Films with (110) faces: surface energy and mean nearest-neighbour distance

The table covers 8 films with (110) faces. Its columns give the surface energy and mean nearest-neighbour distance, computed with rigid-ion Morse in LAMMPS.

```
crystal     crystal structure    film  surface energy (J/m²)  mean nearest-neighbour distance (Å)
ZrO2(110)            I4_1/amd   7.1 Å                    2.7                                 2.04
MgO(110)            rock salt   4.5 Å                    2.1                                 2.07
TiO2(110)            I4_1/amd   5.4 Å                    2.0                                 1.79
GeO2(110)              rutile   9.5 Å                    2.0                                 1.83
MnO(110)            rock salt   7.9 Å                    1.7                                 2.16
CaO(110)            rock salt  13.7 Å                    1.5                                 2.36
ZnO(110)          zinc blende   4.8 Å                    1.3                                 1.91
LiCuO(110)             I4/mmm  18.1 Å                    0.3                                 1.90
```

The highest surface energy belongs to ZrO2(110), with 2.7 J/m². The lowest surface energy belongs to LiCuO(110), with 0.3 J/m². Knowing the surface energy of a crystal here does not help to guess its mean nearest-neighbour distance.